Crystals of space group Cmmm and their formation energy and density

For 11 crystals of space group Cmmm, the formation energy and density were calculated with PBE, using VASP. The results are given in the following table.

```
crystal     formation energy (eV/atom)  density (g/cm³)
Zr2NbN3                          -1.50             7.51
SrCaFe4As4                       -0.53             6.18
CoNi2RuSi8                       -0.39             5.09
In2Ag9Au                         -0.04            10.40
Al3Rh2Ru                         -0.98             7.96
CoPd3Si8                         -0.27             5.44
Re2MoO9                          -1.67             5.62
Zr3HfC2N2                        -1.40             8.39
Nb2AlGa5                         -0.31             7.28
ZnGe3O4                          -0.77             5.67
K2PbPBr                          -0.59             3.56
```

Of the crystals in the table, In2Ag9Au had the highest formation energy, at -0.04 eV/atom, and Re2MoO9 the lowest, at -1.67 eV/atom. For these crystals, the density was not a useful guide to the formation energy, as the two showed no clear relation. The crystals Re2MoO9 and ZnGe3O4 had nearly the same density (5.62 g/cm³ and 5.67 g/cm³) but clearly different values of formation energy (-1.67 eV/atom and -0.77 eV/atom).